# Calculated formation energy, volume per atom and density of states near the Fermi level of crystals of space group Cm

Calculated formation energy, volume per atom and density of states near the Fermi level are given below for 10 crystals of space group Cm. All values were obtained with PBEsol using CP2K.

\begin{tabular}{lrrr}
\hline
crystal & formation energy (eV/atom) & volume per atom (Å³) & DOS within 0.2 eV of the Fermi level (states/eV per atom) \\
\hline
Al5CuPt & -0.3405 & 15.28 & 0.34 \\
ZrHfCN & -1.5888 & 12.12 & 0.23 \\
Nb2MoSi4Ge2 & -0.4591 & 14.85 & 0.30 \\
CoNiPbS4 & -0.2899 & 19.09 & 0.63 \\
CoNiSiS4 & -0.5688 & 15.53 & 0.46 \\
W2MoSi4Ge2 & -0.3209 & 14.06 & 0.13 \\
Ge5Sn3 & 0.0965 & 28.24 & 0.14 \\
V4GeSn3 & 0.3199 & 19.67 & 0.93 \\
Ru2MoSi4Ge2 & -0.3447 & 14.31 & 0.37 \\
Pt5Mo & -0.1615 & 15.16 & 1.02 \\
\hline
\end{tabular}

The largest volume per atom here belongs to Ge5Sn3 (28.24 Å³), and the smallest to ZrHfCN (12.12 Å³). Where the formation energy is higher, the volume per atom is usually larger too, although the relation is not strict. Compare W2MoSi4Ge2 and CoNiSiS4: the formation energy is higher for W2MoSi4Ge2 (-0.3209 eV/atom as opposed to -0.5688 eV/atom), yet the volume per atom of W2MoSi4Ge2 is smaller, at 14.06 Å³ against 15.53 Å³.